Summary: density of states near the Fermi level, maximum atomic spin moment and defect formation energy of selenium vacancies

I calculated the density of states near the Fermi level, maximum atomic spin moment and defect formation energy of 6 selenium vacancies with PBE+D3(BJ), using VASP, and the values are collected below.

| crystal | crystal structure | defect | DOS within 0.4 eV of the Fermi level (states/eV per atom) | max. spin moment of an atom (μB) | defect formation energy (eV) |
|---|---|---|---|---|---|
| VWSe2S2 | P3m1 | Se vacancy (next to 3 W), cell of 23 atoms | 0.3 | 0.763 | 2.9 |
| VSe2 | CdI2 type | Se vacancy, cell of 23 atoms | 0.7 | 0.527 | 1.3 |
| VMoSe2S2 | P3m1 | Se vacancy (next to 3 Mo), cell of 23 atoms | 0.4 | 0.764 | 2.8 |
| VSeS | P-6m2 | Se vacancy (site 2 of 2), cell of 35 atoms | 0.5 | 0.763 | 1.6 |
| VWSe4 | P-6m2 | Se vacancy (next to 3 W), cell of 23 atoms | 0.3 | 0.853 | 3.2 |
| VMoSe3S | P3m1 | Se vacancy (site 3 of 3), cell of 23 atoms | 0.4 | 0.771 | 3.0 |

As a tendency, the crystals whose defect formation energy is higher have a lower density of states near the Fermi level. Compared with the Se vacancy in VWSe2S2, the Se vacancy in VMoSe3S has a higher defect formation energy (3.0 eV against 2.9 eV) and still a density of states near the Fermi level that is higher (0.4 states/eV per atom against 0.3 states/eV per atom).

Defect energies here are for neutral defects, with atoms exchanged with the pure elements.